### Results for crystals of four elements: volume per atom, formation energy and density

For 8 crystals of four elements, volume per atom, formation energy and density were calculated with SevenNet-0 in SevenNet and are given in the table. The mean atomic mass was not calculated but followed from the formula.

| crystal | structure | volume per atom (Å³) | formation energy (eV/atom) | mean atomic mass (u) | density (g/cm³) |
|---|---|---|---|---|---|
| Ga3Ge2BiS8 | C222 | 21.386 | -0.26 | 58.56 | 4.547 |
| InNi2CuBi | P3m1 | 17.405 | 0.01 | 100.95 | 9.631 |
| Ca2LiRuO6 | I4/m | 11.371 | -1.90 | 28.42 | 4.150 |
| InAg7AuSn | Pm | 19.487 | 0.02 | 118.56 | 10.103 |
| Ba3In2O5F2 | I4/mmm | 17.518 | -2.51 | 63.30 | 6.000 |
| TaMo3CN3 | P3m1 | 12.436 | -0.26 | 65.35 | 8.727 |
| ZrHf2GeO8 | P-42m | 10.972 | -3.05 | 54.07 | 8.183 |
| Sn2Te2SeS | C2/m | 30.253 | -0.25 | 100.61 | 5.522 |

In formation energy, the table spanned -3.05 eV/atom (ZrHf2GeO8) to 0.02 eV/atom (InAg7AuSn). In most pairs of crystals, the one with the higher mean atomic mass also had the higher formation energy. Against this tendency, Ba3In2O5F2 had a higher mean atomic mass than Ga3Ge2BiS8 (63.30 u and 58.56 u) but a lower formation energy (-2.51 eV/atom and -0.26 eV/atom). A mean formation energy of -2.49 eV/atom was found for the 3 crystals that contain oxygen, and of -0.15 eV/atom for the others.